## Density and lattice parameter a of crystals of space group Fmm2 that contain phosphorus

The table below lists the density and lattice parameter a of 10 crystals of space group Fmm2 that contain phosphorus, as calculated with PET-OMat-S in UPET. Unlike the other columns, the mean atomic mass is determined by the formula alone and was not calculated.

```json
[
  {"crystal": "In8AsP7", "density (g/cm³)": 4.7, "a (Å)": 8.4658, "mean atomic mass (u)": 75.6},
  {"crystal": "Ga4In4SbAs5P2", "density (g/cm³)": 5.1, "a (Å)": 8.4216, "mean atomic mass (u)": 81.0},
  {"crystal": "Ga2In2As3P", "density (g/cm³)": 5.0, "a (Å)": 8.3294, "mean atomic mass (u)": 78.1},
  {"crystal": "AlGaIn2P4", "density (g/cm³)": 4.0, "a (Å)": 8.0933, "mean atomic mass (u)": 56.3},
  {"crystal": "Al3InAs2P2", "density (g/cm³)": 3.6, "a (Å)": 8.0812, "mean atomic mass (u)": 50.9},
  {"crystal": "Na4PC4N3", "density (g/cm³)": 1.6, "a (Å)": 7.7436, "mean atomic mass (u)": 17.7},
  {"crystal": "Cu2SnP2Cl2", "density (g/cm³)": 4.0, "a (Å)": 6.5776, "mean atomic mass (u)": 54.1},
  {"crystal": "Cu2GeP2Cl2", "density (g/cm³)": 3.8, "a (Å)": 6.4548, "mean atomic mass (u)": 47.5},
  {"crystal": "Sc2B2SbP3", "density (g/cm³)": 3.6, "a (Å)": 6.4381, "mean atomic mass (u)": 40.8},
  {"crystal": "Cu2SiP2Cl2", "density (g/cm³)": 2.9, "a (Å)": 5.6569, "mean atomic mass (u)": 41.1}
]
```

The lattice parameter a ranges from 5.6569 Å for Cu2SiP2Cl2 to 8.4658 Å for In8AsP7. As a rule, those crystals whose lattice parameter a is larger also have a mean atomic mass that is higher. Not every pair follows the trend. Na4PC4N3, whose lattice parameter a is larger than that of Cu2GeP2Cl2 (7.7436 Å versus 6.4548 Å), has a mean atomic mass of 17.7 u, which is lower than the 47.5 u found for Cu2GeP2Cl2. Averaged over the 3 crystals that contain chlorine, the lattice parameter a is 6.2298 Å. For the remaining crystals the average is 7.9390 Å. A steady rise in the lattice parameter a is seen down the group in the series Cu2SiP2Cl2 5.6569 Å, Cu2GeP2Cl2 6.4548 Å, Cu2SnP2Cl2 6.5776 Å. Calculations of this kind do not show whether all of these crystals can be made, and some of them exist only on paper.